## Table of defect formation energy, maximum shift of a host atom, density of states near the Fermi level and outward shift of the neighbours for point defects in crystals that contain nickel

Using the unnamed code, the defect formation energy, maximum shift of a host atom, density of states near the Fermi level and outward shift of the neighbours of the 10 point defects in crystals that contain nickel collected in this table were computed with PBEsol.

```json
[
  {"crystal": "NiTe", "crystal structure": "NiAs type", "defect": "Te-on-Ni antisite, +0.5% biaxial strain in the (0001) plane, cell of 32 atoms", "defect formation energy (eV)": 2.670, "max. shift of a host atom (Å)": 0.25, "DOS within 0.4 eV of the Fermi level (states/eV per atom)": 0.60, "mean outward shift of neighbours (Å)": 0.206},
  {"crystal": "In2Ni6BiSb", "crystal structure": "Pmm2", "defect": "In vacancy (site 1 of 2), cell of 29 atoms", "defect formation energy (eV)": 2.761, "max. shift of a host atom (Å)": 0.75, "DOS within 0.4 eV of the Fermi level (states/eV per atom)": 0.68, "mean outward shift of neighbours (Å)": 0.108},
  {"crystal": "MnInNi2", "crystal structure": "Heusler", "defect": "Mn vacancy, cell of 31 atoms", "defect formation energy (eV)": 1.461, "max. shift of a host atom (Å)": 0.05, "DOS within 0.4 eV of the Fermi level (states/eV per atom)": 0.69, "mean outward shift of neighbours (Å)": 0.044},
  {"crystal": "MnAl2Ni", "crystal structure": "P4/mmm", "defect": "Mn-on-Ni antisite, cell of 32 atoms", "defect formation energy (eV)": 1.139, "max. shift of a host atom (Å)": 0.04, "DOS within 0.4 eV of the Fermi level (states/eV per atom)": 0.65, "mean outward shift of neighbours (Å)": 0.037},
  {"crystal": "NiPtMo", "crystal structure": "Imm2", "defect": "Mo-on-Ni antisite, cell of 27 atoms", "defect formation energy (eV)": 1.103, "max. shift of a host atom (Å)": 0.05, "DOS within 0.4 eV of the Fermi level (states/eV per atom)": 0.72, "mean outward shift of neighbours (Å)": 0.016},
  {"crystal": "NiB", "crystal structure": "Cmcm", "defect": "Ni vacancy, cell of 23 atoms", "defect formation energy (eV)": 1.304, "max. shift of a host atom (Å)": 0.08, "DOS within 0.4 eV of the Fermi level (states/eV per atom)": 0.32, "mean outward shift of neighbours (Å)": -0.009},
  {"crystal": "Co3Ni2Si10", "crystal structure": "R-3m", "defect": "Si vacancy (site 2 of 5), cell of 44 atoms", "defect formation energy (eV)": 2.343, "max. shift of a host atom (Å)": 0.11, "DOS within 0.4 eV of the Fermi level (states/eV per atom)": 0.26, "mean outward shift of neighbours (Å)": -0.019},
  {"crystal": "MnCo4Ni3", "crystal structure": "P-4m2", "defect": "Ni-on-Mn antisite, cell of 32 atoms", "defect formation energy (eV)": -0.012, "max. shift of a host atom (Å)": 0.03, "DOS within 0.4 eV of the Fermi level (states/eV per atom)": 1.24, "mean outward shift of neighbours (Å)": -0.020},
  {"crystal": "Y2AlGaNi8", "crystal structure": "Cmmm", "defect": "Al-on-Y antisite, cell of 36 atoms", "defect formation energy (eV)": 1.738, "max. shift of a host atom (Å)": 0.24, "DOS within 0.4 eV of the Fermi level (states/eV per atom)": 0.69, "mean outward shift of neighbours (Å)": -0.058},
  {"crystal": "CoNiSi4", "crystal structure": "P4/mmm", "defect": "Ni vacancy, cell of 23 atoms", "defect formation energy (eV)": 2.732, "max. shift of a host atom (Å)": 0.06, "DOS within 0.4 eV of the Fermi level (states/eV per atom)": 0.24, "mean outward shift of neighbours (Å)": -0.059}
]
```

Crystals with a larger maximum shift of a host atom tend to have a higher defect formation energy as well. Compared with the Ni vacancy in CoNiSi4, the Al-on-Y antisite in Y2AlGaNi8 has a larger maximum shift of a host atom (0.24 Å vs. 0.06 Å) and still a lower defect formation energy (1.738 eV vs. 2.732 eV), contrary to the trend. Of all entries, the Ni-on-Mn antisite in MnCo4Ni3 has the smallest maximum shift of a host atom at 0.03 Å, whereas the In vacancy in In2Ni6BiSb reaches 0.75 Å, the largest maximum shift of a host atom listed. Only neutral defects are considered here, and the atoms involved are exchanged with the pure elements.